# Energy above the bulk and density of states near the Fermi level of sheets that contain selenium from calculation

Below are 8 sheets that contain selenium. For each one, VASP calculations at the r2SCAN+D3(BJ) level give the energy above the bulk and density of states near the Fermi level shown.

| crystal | form | energy above the bulk (J/m²) | DOS within 0.2 eV of the Fermi level (states/eV per atom) |
|---|---|---|---|
| Zn3SiSe | 3 layers | 0.42 | 0.161 |
| HfPtTeSe3 | single layer | 0.41 | 0.183 |
| ReMoSeS3 | 2 layers | 0.49 | 0.517 |
| Bi3Se4 | single layer | 0.30 | 0.336 |
| TaMo4Se10 | single layer | 0.48 | 0.399 |
| ZrSnSe4 | single layer | 0.32 | 0.141 |
| V2Se | 3 layers | 0.72 | 0.751 |
| NbW3Se4S4 | single layer | 0.48 | 0.351 |

You can see a tendency for the energy above the bulk to be higher where the density of states near the Fermi level is higher. Bi3Se4 does not fit this tendency: its density of states near the Fermi level is higher than that of Zn3SiSe (0.336 states/eV per atom against 0.161 states/eV per atom), yet its energy above the bulk is lower, 0.30 J/m² against 0.42 J/m². The density of states near the Fermi level is highest for V2Se, at 0.751 states/eV per atom, and lowest for ZrSnSe4, at 0.141 states/eV per atom.